Listed below are the transverse speed of sound, volume per atom and formation energy of 16 crystals that contain magnesium. The numbers come from calculations with MACE-MPA-0+D3(BJ) as the method and MACE as the code.

| crystal | transverse speed of sound (km/s) | volume per atom (Å³) | formation energy (eV/atom) |
|---|---|---|---|
| MgHg4Te5 (Imm2) | 1.36 | 34.919 | -0.229 |
| MgCu2GeTe4 (I-4) | 1.53 | 28.082 | -0.187 |
| CaMg2ZnCd2Se6 (Cm) | 1.59 | 27.780 | -0.995 |
| Mg2SnTe3 (Immm) | 2.17 | 27.284 | -0.641 |
| MgHfIn6O12 (C2) | 1.67 | 15.102 | -2.003 |
| Mg2ZnCd5O8 (Pm) | 2.02 | 14.717 | -1.599 |
| Mg2Zn3Cd3O8 (Pm) | 2.31 | 13.615 | -1.704 |
| MgZnCdO3 (Cmc2_1) | 2.35 | 13.256 | -1.851 |
| Mg4ZrTiO8 (C2/m) | 4.36 | 11.377 | -3.106 |
| Mg2SiGeN4 (I-4) | 4.88 | 11.183 | -1.037 |
| MgSc2SiO6 (P-6m2) | 3.59 | 10.685 | -3.144 |
| Mg4TiSiO8 (F-43m) | 5.16 | 10.078 | -3.041 |
| Mg4SiGeO8 (F-43m) | 5.20 | 9.908 | -2.790 |
| Mg2TiSiO6 (Cm) | 4.13 | 9.897 | -2.953 |
| Mg4Zn3O7 (Imm2) | 4.33 | 9.611 | -2.337 |
| MgGeN2 (R-3m) | 4.89 | 9.606 | -0.574 |

No crystal here exceeds Mg4SiGeO8 in transverse speed of sound, which reaches 5.20 km/s, and none falls below MgHg4Te5, which comes to 1.36 km/s. In most pairs of crystals, the one with the larger volume per atom has the lower transverse speed of sound. Mg2SiGeN4 and Mg2TiSiO6 go against this tendency: Mg2SiGeN4 has the larger volume per atom (11.183 Å³ against 9.897 Å³), yet its transverse speed of sound is higher, 4.88 km/s against 4.13 km/s. A further exception is Mg4TiSiO8: its volume per atom of 10.078 Å³ is larger than that of Mg4Zn3O7 (9.611 Å³), yet its transverse speed of sound of 5.16 km/s is higher than that of Mg4Zn3O7, which is 4.33 km/s. The 5 crystals that contain silicon have a mean transverse speed of sound of 4.59 km/s, the others one of 2.60 km/s.